### The band gaps of crystals that contain copper as calculated

The table below lists the band gaps of 9 crystals that contain copper, as I calculated them with PBEsol in ABINIT. Unlike the other columns, the mean atomic mass comes from the formula, not from the calculations.

| crystal | band gap (eV) | mean atomic mass (u) |
|---|---|---|
| ZnCuAgSnSe4 (C2) | 0.00 | 84 |
| Mg4Cu4Sn3Sb (P-43m) | 0.00 | 69 |
| Sr2CuBrO2 (R-3m) | 2.32 | 58 |
| GaCuSeO (R3m) | 0.00 | 57 |
| Li4CuAgAu2O4 (Fmm2) | 1.29 | 55 |
| GaCuO2 (R-3m) | 0.91 | 41 |
| AlCuO2 (R-3m) | 1.93 | 31 |
| LiCuO (Cmme) | 1.01 | 29 |
| Li2CuP (P6_3/mmc) | 0.00 | 27 |

The crystals Sr2CuBrO2 and GaCuSeO have nearly the same mean atomic mass (58 u and 57 u), but their band gap differs clearly: 2.32 eV against 0.00 eV. Sorting the crystals by mean atomic mass does not bring their band gap into any recognisable order. I split the table into the 6 crystals that contain oxygen and the others. The mean band gap is 1.24 eV for the first group and 0.00 eV for the second.